# Calculated volume per atom and density of crystals that contain titanium

We calculated the volume per atom and density of 10 crystals that contain titanium with SevenNet-0 in SevenNet 0.13.0 and list the results below. The mean atomic mass is not a calculated result but follows directly from the chemical formula.

```
crystal	structure	mean atomic mass (u)	volume per atom (Å³)	density (g/cm³)
TiNi2O4	spinel	32.7	10.652	5.105
Ti2NbCN2	Immm	38.1	10.268	6.163
TiS	WC type	40.0	14.800	4.484
TiAl2PbO6	R32	40.5	10.591	6.351
TiCr2WC2	P4mm	60.0	10.896	9.136
HfTiN2	R-3m	63.6	10.710	9.860
TiTaSi2Ge2	C2	71.7	15.431	7.716
TiWSi2	Pmc2_1	72.0	14.513	8.234
TiPbTeO2	P4/mmm	82.9	18.512	7.439
Hf2TiTaSi4	Pm	87.3	16.197	8.947
```

Ordered by volume per atom, the crystals fall roughly into the same order of mean atomic mass. The trend does not hold for TiS relative to HfTiN2. The volume per atom is larger for TiS (14.800 Å³) than for HfTiN2 (10.710 Å³), while the mean atomic mass is lower for TiS (40.0 u) than for HfTiN2 (63.6 u). With a volume per atom of 14.800 Å³, TiS nearly matches TiWSi2 at 14.513 Å³, yet the mean atomic mass differs markedly, 40.0 u against 72.0 u.